The table lists the formation energy, density, mean nearest-neighbour distance and density of states near the Fermi level of 11 crystals of space group Cmmm. We calculate all values with r2SCAN in VASP 6.6.1.

\begin{tabular}{lrrrr}
\hline
crystal & formation energy (eV/atom) & density (g/cm³) & mean nearest-neighbour distance (Å) & DOS within 0.2 eV of the Fermi level (states/eV per atom) \\
\hline
MgHg3O4 & -0.863 & 10.636 & 2.2227 & 0.11 \\
ZnCd3Te4 & -0.354 & 6.858 & 2.8446 & 0.21 \\
V3Ga & -0.126 & 6.792 & 2.5699 & 0.90 \\
AlWS4 & -0.674 & 4.936 & 2.3512 & 0.58 \\
Zr4CN & -1.079 & 6.495 & 2.2886 & 0.57 \\
NaLiTa2S6 & -1.064 & 4.772 & 2.5057 & 0.15 \\
NbRu & -0.105 & 10.208 & 2.6469 & 1.15 \\
NaLiTa2Se6 & -0.823 & 6.151 & 2.6304 & 0.20 \\
HfTiSi2 & -0.457 & 7.353 & 2.6354 & 0.49 \\
HfW2N & -0.366 & 15.916 & 2.1517 & 0.65 \\
HfSnSe4 & -0.814 & 6.362 & 2.6411 & 0.14 \\
\hline
\end{tabular}

At 1.15 states/eV per atom, the density of states near the Fermi level of NbRu is the highest density of states near the Fermi level in the table. The lowest density of states near the Fermi level belongs to MgHg3O4, with 0.11 states/eV per atom. As a rule, the table shows a higher formation energy for crystals whose density of states near the Fermi level is higher. The trend breaks for Zr4CN and HfSnSe4. Although the density of states near the Fermi level of Zr4CN is higher (0.57 states/eV per atom, compared with 0.14 states/eV per atom for HfSnSe4), the formation energy of Zr4CN is lower (−1.079 eV/atom, compared with −0.814 eV/atom). With a density of states near the Fermi level of 0.58 states/eV per atom for AlWS4 and 0.57 states/eV per atom for Zr4CN, the two crystals are almost equal in this respect, yet the formation energy is −0.674 eV/atom for AlWS4 and −1.079 eV/atom for Zr4CN.